Here we compare volume per atom and density for 10 crystals of space group Pm-3m that contain hydrogen. The values come from calculations with PBE, run in VASP 6.6.1. The mean atomic mass is not a calculated result. It follows from the formula.

| crystal | volume per atom (Å³) | mean atomic mass (u) | density (g/cm³) |
|---|---|---|---|
| Ti3H2 | 12.07 | 29.1 | 4.0 |
| Cu3AuH | 11.29 | 77.7 | 11.4 |
| Ga2H3 | 11.09 | 28.5 | 4.3 |
| Cs4H | 75.53 | 106.5 | 2.3 |
| Li3TeH | 14.68 | 29.9 | 3.4 |
| Os3H8 | 13.20 | 52.6 | 6.6 |
| Na4H | 26.60 | 18.6 | 1.2 |
| Hf2H3 | 10.37 | 72.0 | 11.5 |
| Ta2H3 | 9.12 | 73.0 | 13.3 |
| Zr4H | 18.84 | 73.2 | 6.5 |

There is a tendency here. Crystals with a larger volume per atom mostly show a lower density. Take Os3H8 and Ga2H3. Os3H8 has the larger volume per atom, 13.20 Å³ against 11.09 Å³. But its density is higher, 6.6 g/cm³ against 4.3 g/cm³.

Although Os3H8 has the larger volume per atom, it is denser than Ga2H3. The reason lies in the masses. Atoms in Os3H8 weigh 52.6 u on average, those in Ga2H3 only 28.5 u. Dividing mean atomic mass by volume per atom gives the density. Look also at Zr4H and Ti3H2. With 18.84 Å³, Zr4H has the larger volume per atom of the two, while Ti3H2 has 12.07 Å³. In density, though, Zr4H comes out higher, with 6.5 g/cm³ against 4.0 g/cm³ for Ti3H2. Why is Zr4H denser than Ti3H2? Its atoms take up more room, but they are heavier. The mean atomic mass is 73.2 u for Zr4H and 29.1 u for Ti3H2. Since density is mass over volume per atom, the heavier atoms decide it. By volume per atom, Cu3AuH and Ga2H3 are almost equal (11.29 Å³ and 11.09 Å³). By density, they are not: 11.4 g/cm³ against 4.3 g/cm³. Volume per atom spans from 9.12 Å³ for Ta2H3 to 75.53 Å³ for Cs4H. So Cs4H has the largest volume per atom and Ta2H3 the smallest volume per atom.